For 17 point defects in crystals that contain titanium, the distance to the site's neighbours and change in volume per atom were calculated with PBE+D3(BJ) using GPAW, and the results are given below.

```
crystal     crystal structure                                             defect  mean distance to neighbours (Å)  change in volume (%)
TiPtSe4                 P-3m1                                             25% As                           2.6014                -3.457
ZrTi2S6                 P-3m1                          V-doped, cell of 36 atoms                           2.3883                -2.867
TiBrN                    Pmmn                                              25% S                           2.4466                -2.425
TiAsCl                   P3m1      25% S, −1% biaxial strain in the (0001) plane                           2.4084                -1.572
ZrTiS4                  P-3m1                         As-doped, cell of 24 atoms                           2.6990                -1.408
ZrTiSn2S8                P3m1                                            12.5% P                           2.4878                -1.101
TiSnTeS3                 P3m1  8.33% P, −0.5% biaxial strain in the (0001) plane                           2.5519                -0.973
TiNbSn2S8                P3m1                         In-doped, cell of 36 atoms                           2.5776                -0.507
TiS2                CdI2 type   11.1% Sc, +3% biaxial strain in the (0001) plane                           2.5270                -0.383
TiMoS4                  P-6m2                         Al-doped, cell of 24 atoms                           2.4220                -0.187
TiPtTe2Se2               P3m1                                           8.33% Bi                           2.7374                 0.171
TiPI                     P3m1                         Se-doped, cell of 27 atoms                           2.5495                 1.021
TiMoSe2S2                P3m1                         Bi-doped, cell of 36 atoms                           2.8756                 1.302
Hf2TiS6                  C2/m                         Bi-doped, cell of 36 atoms                           2.7374                 2.303
HfTiS4                  P-3m1                         Bi-doped, cell of 24 atoms                           2.9611                 2.843
TiCl3                P6_3/mcm                                             25% Zr                           2.5006                 3.215
TiSnF8                   Cmmm                         Bi-doped, cell of 40 atoms                           2.1388                 5.297
```

The distance to the site's neighbours showed no clear dependence on change in volume per atom across the table. The mean change in volume per atom was -1.792 % for the 3 crystals that contain zirconium, and 0.475 % for the rest.